## Calculated effective electron mass and minimum direct gap of crystals that contain boron

Below are calculated values of the effective electron mass and minimum direct gap for 6 crystals that contain boron. The method is PBEsol, and the program is FLEUR. All structures had first been relaxed with PBE. The mean atomic mass in the table was not calculated. It is taken from the formula.

| crystal | structure | electron mass (mₑ) | minimum direct gap (eV) | mean atomic mass (u) |
|---|---|---|---|---|
| BN | wurtzite | 0.4 | 8.13 | 12 |
| AlB3N4 | P3m1 | 0.7 | 4.81 | 14 |
| B4P3N | P-43m | 0.4 | 0.47 | 19 |
| BP | wurtzite | 0.3 | 2.69 | 21 |
| InBN2 | P3m1 | 0.2 | 0.76 | 38 |
| BAs | zinc blende | 0.3 | 3.22 | 43 |

Of all crystals in the table, AlB3N4 has the largest effective electron mass, at 0.7 mₑ. The smallest effective electron mass belongs to InBN2, at 0.2 mₑ. Most crystals with a larger effective electron mass have a lower mean atomic mass. The rule is not strict. Compare AlB3N4 with BN. The effective electron mass is larger for AlB3N4 (0.7 mₑ) than for BN (0.4 mₑ). Still, the mean atomic mass of AlB3N4 is higher, at 14 u against 12 u.